Computed maximum shift of a host atom and outward shift of the neighbours of point defects in crystals that contain antimony

The data cover 9 point defects in crystals that contain antimony. For each one the table gives the maximum shift of a host atom and outward shift of the neighbours. We calculated them with PBEsol, using the unnamed code.

```
crystal       crystal structure                                                                                      defect  max. shift of a host atom (Å)  mean outward shift of neighbours (Å)
GaInSb2                      Cm                                                                Ga vacancy, cell of 35 atoms                          0.782                                -0.168
Al2Ga2In3Sb7                R3m                                                  Sb vacancy (site 5 of 7), cell of 41 atoms                          0.645                                -0.578
Al3Ga2Sb3P2                 R3m                                                  Ga vacancy (site 1 of 2), cell of 39 atoms                          0.379                                -0.312
Rb2SbCl6                  Fm-3m                                                                Cl vacancy, cell of 35 atoms                          0.310                                -0.237
Cu2Ag10Sn3Sb                 Pm                                                 Ag vacancy (site 7 of 10), cell of 31 atoms                          0.310                                -0.051
Al4SbAs3                  P-42m  Al-on-As antisite (site 2 of 2), +1.5% biaxial strain in the (001) plane, cell of 64 atoms                          0.191                                 0.095
Al2Ga2SbAs3                Amm2                                                         As-on-Sb antisite, cell of 48 atoms                          0.153                                -0.139
Hf2AlPt2Sb                I-42d                                                                Hf vacancy, cell of 23 atoms                          0.135                                -0.017
Bi5SbTe8Se                    –                                    Se-on-Te antisite (site 2 of 8), sheet, cell of 30 atoms                          0.057                                -0.042
```

- Sorting by outward shift of the neighbours roughly reverses the order by maximum shift of a host atom. Crystals with a larger outward shift of the neighbours mostly have a smaller maximum shift of a host atom.
- The Ga vacancy in GaInSb2 is an exception. Its outward shift of the neighbours is larger than that of the Ga vacancy in Al3Ga2Sb3P2 (-0.168 Å against -0.312 Å). Yet its maximum shift of a host atom is larger: 0.782 Å against 0.379 Å.
- The maximum shift of a host atom is largest for the Ga vacancy in GaInSb2 and smallest for the Se-on-Te antisite in Bi5SbTe8Se. The values are 0.782 Å and 0.057 Å.